The table below lists the maximum atomic spin moment and density of states near the Fermi level of 15 films with (11-20) faces, all calculated with r2SCAN in the unnamed plane-wave code. The crystal structures used here had been relaxed beforehand with another method, PBEsol.

| crystal | crystal structure | film | max. spin moment of an atom (μB) | DOS within 0.2 eV of the Fermi level (states/eV per atom) |
|---|---|---|---|---|
| Ta2Nb3VC3(11-20) | – | 9 Å, V at the surface | 1.10 | 0.43 |
| HfVN2(11-20) | P-6m2 | 3.6 Å | 1.49 | 0.45 |
| CoW(11-20) | WC type | 8.1 Å | 1.63 | 0.78 |
| CoAg(11-20) | WC type | 9.3 Å | 2.00 | 0.61 |
| AlCo2(11-20) | P-3m1 | 7.9 Å | 2.13 | 0.50 |
| CoNiPd(11-20) | – | 8 Å, Pd at the surface | 2.17 | 0.81 |
| Fe3Ge2(11-20) | P-6m2 | 5.9 Å | 2.63 | 0.74 |
| Na2MnN2(11-20) | P-3m1 | 8.9 Å | 2.73 | 0.28 |
| MgMnMo2N4(11-20) | P-3m1 | 7.1 Å | 3.03 | 0.39 |
| FeCoNi(11-20) | P3m1 | 3.7 Å | 3.10 | 0.82 |
| FeCo2(11-20) | P-6m2 | 7.3 Å | 3.12 | 0.68 |
| MnPtSb2(11-20) | – | 8 Å, Pt at the surface | 3.34 | 0.48 |
| TiMnSb2(11-20) | – | 8 Å, Ti at the surface | 3.43 | 0.56 |
| LiFeO2(11-20) | R-3m | 5.6 Å | 3.52 | 0.56 |
| MnFeNi(11-20) | P3m1 | 3.6 Å | 3.80 | 0.61 |

No clear connection between the density of states near the Fermi level and the maximum atomic spin moment can be read from these values. The maximum atomic spin moment ranges from 1.10 μB for Ta2Nb3VC3(11-20) up to 3.80 μB for MnFeNi(11-20). Among the crystals, 5 contain manganese. Their mean maximum atomic spin moment is 3.27 μB, against 2.29 μB for the others.